We ran PBE calculations in VASP for 12 crystals that contain tin. The table shows the resulting Fermi velocity, Debye temperature and Poisson's ratio.

| crystal | mean Fermi velocity (×10⁵ m/s) | elastic Debye temperature (K) | Poisson's ratio |
|---|---|---|---|
| Hg2Sn (antifluorite) | 9.7 | 44 | 0.48 |
| NbGe2Sn (P-4m2) | 3.5 | 115 | 0.45 |
| AgSn3 (P-6m2) | 9.6 | 124 | 0.42 |
| ZnPtSn2 (P-3m1) | 8.6 | 179 | 0.37 |
| CuRh2Sn (Heusler) | 5.1 | 332 | 0.34 |
| LiMgSn (half-Heusler) | 8.3 | 223 | 0.33 |
| MgAuSn (half-Heusler) | 9.7 | 213 | 0.32 |
| FeRu2Sn (Heusler) | 3.7 | 393 | 0.31 |
| Ni3Sn (Cu3Au type) | 1.7 | 406 | 0.30 |
| Fe3Sn (Cu3Au type) | 3.0 | 364 | 0.29 |
| GeSnN2 (R-3m) | 5.0 | 443 | 0.29 |
| CuSnPF (P4/mmm) | 11.8 | 320 | 0.28 |

The Poisson's ratio is highest for Hg2Sn, with 0.48, and lowest for CuSnPF, with 0.28. A higher Poisson's ratio tends to go with a lower Debye temperature. Not all crystals follow this. FeRu2Sn has a higher Poisson's ratio than CuSnPF, 0.31 against 0.28. Its Debye temperature, 393 K, is still higher than the 320 K of CuSnPF.